# Calculated band gaps for crystals of four elements

What follows is a table of band gaps for 10 crystals of four elements, computed with r2SCAN in VASP 6.6.1. The crystal structures had been relaxed with PBE before these calculations. Mean atomic mass in the table comes from the formula, not from the calculations.

| crystal | structure | mean atomic mass (u) | band gap (eV) |
|---|---|---|---|
| Na3AsH6O7 | R3 | 15.4 | 4.462 |
| Ba2SrZr3O9 | Amm2 | 52.0 | 3.736 |
| Cs3BiSbCl9 | P3m1 | 74.9 | 3.131 |
| Si3GeSn2N8 | Pm | 36.2 | 2.268 |
| AlGa3Sb2P2 | Pmm2 | 67.7 | 0.484 |
| Fe3CoNi5Pt3 | Pmm2 | 92.1 | 0.000 |
| CuPbSO | Pmmm | 79.7 | 0.000 |
| GaNiAgPd | Cm | 85.7 | 0.000 |
| Ni2Pd2PtSi3 | Pm | 76.2 | 0.000 |
| CoPt3Si3Ge | Pm | 100.1 | 0.000 |

Crystals with a higher mean atomic mass mostly have a smaller band gap, though not in every case. Not every crystal follows the trend. For Ba2SrZr3O9 the mean atomic mass is 52.0 u, higher than the 36.2 u of Si3GeSn2N8, and still its band gap (3.736 eV) is larger than that of Si3GeSn2N8 (2.268 eV). If you take the 3 crystals that contain platinum, their band gap averages 0.000 eV, while the rest come to 2.012 eV.